The following table holds calculated density of states near the Fermi level and maximum shift of a host atom for 12 point defects in crystals that contain tellurium. VASP was used with PBEsol for all of them.

| crystal | crystal structure | defect | DOS within 0.4 eV of the Fermi level (states/eV per atom) | max. shift of a host atom (Å) |
|---|---|---|---|---|
| Pd2TeSe3 | Pc | Se-on-Pd antisite (next to 4 Se and 2 Te), cell of 24 atoms | 0.54 | 0.5 |
| Mn2ZnTe3 | P-3m1 | Mn-on-Te antisite (next to 3 Mn and 3 Zn), cell of 24 atoms | 0.63 | 1.1 |
| GaSnTe2 | P4/mmm | Sn vacancy, cell of 31 atoms | 0.48 | 0.1 |
| GeSb2Te4 | R-3m | Te-on-Sb antisite, cell of 28 atoms | 0.47 | 0.1 |
| TiBeTeC | R3m | Te vacancy, cell of 27 atoms | 0.46 | 0.4 |
| GaIn2Te2Se | P3m1 | Te-on-Ga antisite, cell of 24 atoms | 0.44 | 0.1 |
| Ti5Te4 | I4/m | N interstitial, cell of 28 atoms | 0.72 | 0.2 |
| InTe | rock salt | N interstitial, cell of 33 atoms | 0.41 | 0.9 |
| PtTeSe | P3m1 | Pt-on-Te antisite, cell of 27 atoms | 0.32 | 0.2 |
| TaTeF2 | P4/mmm | F vacancy, cell of 31 atoms | 0.52 | 0.8 |
| ZrTe | WC type | Te interstitial, cell of 37 atoms | 0.33 | 0.4 |
| PtTe | R-3m | Te interstitial, +1% biaxial strain in the (0001) plane, cell of 29 atoms | 0.45 | 2.2 |

There is no clear link between the density of states near the Fermi level and the maximum shift of a host atom in this set.